Computed band gaps of crystals that contain selenium

The table below lists the band gaps of 7 crystals that contain selenium, calculated with PBE in FLEUR MaX-R8.1. Before these calculations, each structure was relaxed with PBEsol. The mean atomic mass in the table is not a calculated result but follows directly from the chemical formula.

\begin{tabular}{lrrr}
\hline
crystal & structure & mean atomic mass (u) & band gap (eV) \\
\hline
Mg3Se2S & Imm2 & 43.82 & 2.76 \\
MgZnSe2 & Cm & 61.91 & 1.88 \\
Mg5Te3Se2 & I-4m2 & 66.23 & 2.10 \\
Co3Ge2Se2 & R-3m & 68.57 & 0.00 \\
Cu2Se & R-3m & 68.69 & 0.55 \\
ZrSe & NiAs type & 85.10 & 0.00 \\
Zr2Pb3Se7 & I4/mmm & 113.07 & 0.00 \\
\hline
\end{tabular}

Crystals with a higher mean atomic mass tend to have a smaller band gap, though the trend is not strict. Not every pair follows it, however. For Mg5Te3Se2 the mean atomic mass is 66.23 u and for MgZnSe2 it is 61.91 u, so Mg5Te3Se2 has the higher mean atomic mass, but its band gap of 2.10 eV is larger than the 1.88 eV found for MgZnSe2.